We computed the electron affinity, ionisation energy and minimum direct gap of 8 films with (11-20) faces at the r2SCAN level in GPAW 26.7.0, and the table gathers the values. We used structures that had previously been relaxed with PBEsol.

```
crystal           crystal structure                     film  electron affinity (eV)  ionisation energy (eV)  minimum direct gap (eV)
Na3YCl6(11-20)                  R-3                    7.0 Å                    2.10                    7.44                     5.35
Cd2TeS(11-20)                  P3m1                    4.3 Å                    3.27                    5.99                     2.71
AlGaAsN(11-20)                 P3m1                    3.6 Å                    3.10                    5.74                     2.64
Ga2InAs2P(11-20)               P3m1                    4.0 Å                    3.57                    5.58                     2.17
GaInBP3(11-20)                 P3m1                    7.5 Å                    4.20                    5.30                     1.27
SnGeSiC(11-20)                 P3m1                    7.4 Å                    4.25                    4.73                     0.47
SiGeSn2(11-20)                  R3m          8.6 Å, H-capped                    3.40                    4.71                     1.43
Ge3Pb2Te5(11-20)                  –  10 Å, Pb at the surface                    3.69                    4.01                     0.37
```

- The minimum direct gap is largest for Na3YCl6(11-20) (5.35 eV) and smallest for Ge3Pb2Te5(11-20) (0.37 eV).
- The ionisation energy and the minimum direct gap largely go together in this set: a higher ionisation energy usually comes with a larger minimum direct gap.
- One exception is given by GaInBP3(11-20) and SiGeSn2(11-20): the ionisation energy is higher for GaInBP3(11-20) (5.30 eV) than for SiGeSn2(11-20) (4.71 eV), while the minimum direct gap is smaller for GaInBP3(11-20) (1.27 eV) than for SiGeSn2(11-20) (1.43 eV).